### Crystals that contain tungsten: density, Poisson's ratio and Young's modulus

Below are density, Poisson's ratio and Young's modulus of 6 crystals that contain tungsten. The values come from GFN1-xTB calculations run in tblite.

```json
[
  {"crystal": "W2Se3S", "structure": "P-3m1", "density (g/cm³)": 9.61, "Poisson's ratio": 0.2190, "Young's modulus (GPa)": 95.8},
  {"crystal": "WMoSe3S", "structure": "Cm", "density (g/cm³)": 8.17, "Poisson's ratio": 0.2298, "Young's modulus (GPa)": 84.7},
  {"crystal": "NbW3Se2S6", "structure": "P3m1", "density (g/cm³)": 7.99, "Poisson's ratio": 0.3102, "Young's modulus (GPa)": 68.3},
  {"crystal": "TaW2MoS8", "structure": "P1", "density (g/cm³)": 7.45, "Poisson's ratio": 0.2568, "Young's modulus (GPa)": 86.2},
  {"crystal": "TaWMo2Se3S5", "structure": "Pm", "density (g/cm³)": 7.43, "Poisson's ratio": 0.2743, "Young's modulus (GPa)": 73.4},
  {"crystal": "W2Mo2SeS7", "structure": "Cm", "density (g/cm³)": 6.81, "Poisson's ratio": 0.2724, "Young's modulus (GPa)": 79.2}
]
```

In most pairs of crystals, the one with the higher Young's modulus has the lower Poisson's ratio. Compare TaW2MoS8 and WMoSe3S: Young's modulus is 86.2 GPa and 84.7 GPa, Poisson's ratio is 0.2568 and 0.2298. So TaW2MoS8 has the higher Young's modulus but the higher Poisson's ratio.